# Table of maximum shift of a host atom and defect formation energy: point defects in crystals that contain tin

Using UPET, the maximum shift of a host atom and defect formation energy of 19 point defects in crystals that contain tin were calculated with PET-OMat-S. The results are set out in the table below.

| crystal | crystal structure | defect | max. shift of a host atom (Å) | defect formation energy (eV) |
|---|---|---|---|---|
| InNi3Sn2 | P6/mmm | In vacancy, cell of 35 atoms | 0.0 | 1.85 |
| Si4SnC5 | R3m | C vacancy (site 4 of 5), cell of 29 atoms | 0.1 | 3.76 |
| GeSn7 | P-43m | Ge interstitial, cell of 33 atoms | 0.1 | 1.42 |
| Ge5Sn | P3m1 | Ge interstitial, cell of 25 atoms | 0.1 | 2.40 |
| Si14GeSn | P-42m | Ge interstitial, cell of 33 atoms | 0.1 | 3.29 |
| Si3GeSn2 | P3m1 | Sn-on-Ge antisite, cell of 24 atoms | 0.1 | 0.08 |
| Hf2Sn2TeS7 | Cm | Te interstitial, cell of 25 atoms | 0.2 | 0.78 |
| Sc2Ni2Sn | P4/mbm | Sn-on-Ni antisite, cell of 30 atoms | 0.2 | 0.68 |
| SiSn5 | P-3m1 | Si-on-Sn antisite (site 2 of 5), cell of 36 atoms | 0.2 | -0.21 |
| Si3GeSn2C4 | R3m | Sn-on-Si antisite (next to 3 C), cell of 30 atoms | 0.2 | 0.38 |
| Sn3TeSeS | P3m1 | Sn vacancy (next to 3 S and 3 Se), cell of 23 atoms | 0.3 | 0.62 |
| Si3Ge3SnC | Pmm2 | Sn-on-Si antisite (next to 2 C), cell of 32 atoms | 0.3 | -0.03 |
| Sc2Sn2O7 | Fd-3m | Sc vacancy, cell of 43 atoms | 0.4 | 12.36 |
| Si5SnC6 | C2 | C interstitial, cell of 37 atoms | 0.6 | 4.90 |
| SiSn9 | R3m | Sn vacancy (site 7 of 9), cell of 29 atoms | 0.7 | 1.34 |
| TiSn3S8 | R-3m | Sn vacancy, cell of 23 atoms | 0.9 | 1.88 |
| Si2Sn3 | Cm | Sn vacancy (site 3 of 6), cell of 29 atoms | 2.2 | 1.69 |
| Si5Ge8Sn3 | Cm | Ge vacancy (site 5 of 8), cell of 31 atoms | 2.2 | 2.21 |
| Si3Sn | Pmma | Sn interstitial, cell of 33 atoms | 2.4 | 1.53 |

Knowing the defect formation energy of a crystal in this table tells us little about its maximum shift of a host atom. No crystal in the table exceeds the Sc vacancy in Sc2Sn2O7 in defect formation energy, which reaches 12.36 eV there, and none falls below the Si-on-Sn antisite in SiSn5, at -0.21 eV. Each defect is taken to be neutral, and its energy is calculated for atoms exchanged with the pure elements.